For 6 crystals that contain zinc, the mean nearest-neighbour distance, maximum atomic spin moment and band gap were computed with LDA using VASP, and the results are given in the table.

| crystal | structure | mean nearest-neighbour distance (Å) | max. spin moment of an atom (μB) | band gap (eV) |
|---|---|---|---|---|
| MnZnTe2 | P-4m2 | 2.6201 | 4.05 | 0.0 |
| Mn2ZnTe3 | P-3m1 | 2.7365 | 3.42 | 0.0 |
| Mn6ZnAgN2 | P4/mmm | 2.0155 | 2.68 | 0.0 |
| ZnInCo4 | P-6m2 | 2.3482 | 1.38 | 0.0 |
| Mn3ZnN | Pm-3m | 1.9993 | 1.08 | 0.0 |
| Mn6ZnInN2 | P4/mmm | 2.0164 | 1.06 | 0.0 |

The largest mean nearest-neighbour distance belongs to Mn2ZnTe3 (2.7365 Å), the smallest to Mn3ZnN (1.9993 Å). Across the table, the maximum atomic spin moment is usually larger where the mean nearest-neighbour distance is larger. The tendency does not hold for Mn2ZnTe3 and MnZnTe2: Mn2ZnTe3 has the larger mean nearest-neighbour distance of the two, 2.7365 Å against 2.6201 Å, but its maximum atomic spin moment, 3.42 μB, is smaller than that of MnZnTe2, 4.05 μB. With almost equal mean nearest-neighbour distance values of 2.0155 Å and 1.9993 Å, Mn6ZnAgN2 and Mn3ZnN nevertheless show distinctly different maximum atomic spin moment values, 2.68 μB and 1.08 μB.